Single layers: energy above the bulk and mean nearest-neighbour distance from calculations

Let's start with the table. It holds the energy above the bulk and mean nearest-neighbour distance of 13 single layers, all computed with optB88-vdW in SIESTA.

| crystal | energy above the bulk (J/m²) | mean nearest-neighbour distance (Å) |
|---|---|---|
| PbSe | 0.452 | 2.8716 |
| NiSBr | 0.434 | 2.3305 |
| YCI | 0.327 | 2.2670 |
| FeCoO4 | 0.545 | 1.8781 |
| VBr3 | 0.367 | 2.5479 |
| WS2 | 0.434 | 2.4362 |
| Ti2PTe2 | 0.393 | 2.6240 |
| GeSb2Se4 | 0.441 | 2.8264 |
| ZrSnS4 | 0.412 | 2.5910 |
| TiSe2 | 0.330 | 2.5862 |
| MoO3 | 0.471 | 1.7850 |
| TiSnSe4 | 0.367 | 2.6332 |
| ZrHfS4 | 0.418 | 2.5580 |

Of all the crystals here, PbSe has the largest mean nearest-neighbour distance, at 2.8716 Å, and MoO3 has the smallest, at 1.7850 Å. In this table there is no clear connection between the energy above the bulk and the mean nearest-neighbour distance. NiSBr and GeSb2Se4 have nearly the same energy above the bulk, 0.434 J/m² and 0.441 J/m², but their mean nearest-neighbour distance differs clearly: 2.3305 Å against 2.8264 Å.